The table below gives the elastic constant C11 and mean nearest-neighbour distance of 11 crystals that contain germanium. All values were calculated with PET-OMAD-S in UPET.

```
crystal             C11 (GPa)  mean nearest-neighbour distance (Å)
Hf5GeN8 (F-43m)        336.76                                 2.04
Si3GeSnC3 (R3m)        233.67                                 1.98
La2AgPtGe2 (P-6m2)     164.43                                 2.78
SrCuPdGe2 (I-4m2)      140.20                                 2.64
HfPdGe (P4/nmm)        134.72                                 2.61
Ge2TeS (R-3m)          112.80                                 2.77
Y2InPdGe4 (P4/mmm)     107.34                                 2.94
GeSe (R3m)              98.68                                 2.65
GeSn (zinc blende)      71.87                                 2.65
GeSn2 (fluorite)        52.56                                 2.97
LiIn2Ge (F-43m)         31.87                                 3.03
```

Crystals with a higher elastic constant C11 mostly have a smaller mean nearest-neighbour distance. The tendency does not hold for La2AgPtGe2 and GeSe. With 164.43 GPa against 98.68 GPa, La2AgPtGe2 has the higher elastic constant C11, but with 2.78 Å against 2.65 Å, its mean nearest-neighbour distance is larger. The mean nearest-neighbour distance ranges from 1.98 Å for Si3GeSnC3 to 3.03 Å for LiIn2Ge.